We report the gap between filled and empty levels, maximum shift of a host atom and outward shift of the neighbours of 8 point defects in crystals that contain silicon. All values were obtained from PBEsol calculations performed with the unnamed plane-wave code.

| crystal | crystal structure | defect | gap between filled and empty levels (eV) | max. shift of a host atom (Å) | mean outward shift of neighbours (Å) |
|---|---|---|---|---|---|
| SiSn | zinc blende | Si-on-Sn antisite, cell of 32 atoms | 0.383 | 0.19 | -0.2 |
| Si3Ge3N8 | Cc | N-on-Si antisite (site 1 of 3), cell of 28 atoms | 0.182 | 0.63 | -0.1 |
| Si2Ge3SnN8 | Pm | N vacancy (site 8 of 8), cell of 27 atoms | 0.000 | 0.32 | -0.1 |
| Si5GeN8 | I-4 | Ge-on-Si antisite (site 1 of 2), cell of 56 atoms | 3.565 | 0.09 | 0.1 |
| Ru4Si3Ge | R3 | Ge-on-Si antisite, cell of 32 atoms | 0.199 | 0.05 | 0.0 |
| SiGe6Sn5 | P31m | Sn vacancy (site 1 of 2), cell of 35 atoms | 0.000 | 0.64 | -0.6 |
| Si7Sn3 | R3m | Si vacancy (site 1 of 7), cell of 29 atoms | 0.000 | 2.03 | -0.6 |
| Si5GeSn2 | R3m | Sn vacancy (site 3 of 4), cell of 47 atoms | 0.000 | 0.86 | -0.7 |

Separating the 5 crystals that contain tin from the rest gives mean gap between filled and empty levels values of 0.077 eV and 1.315 eV, respectively. With some exceptions, the crystals with a larger gap between filled and empty levels show a smaller maximum shift of a host atom. This tendency is not without exceptions. Although the Si-on-Sn antisite in SiSn has the larger gap between filled and empty levels (0.383 eV against 0.199 eV for the Ge-on-Si antisite in Ru4Si3Ge), its maximum shift of a host atom of 0.19 Å is larger than that of the Ge-on-Si antisite in Ru4Si3Ge, 0.05 Å.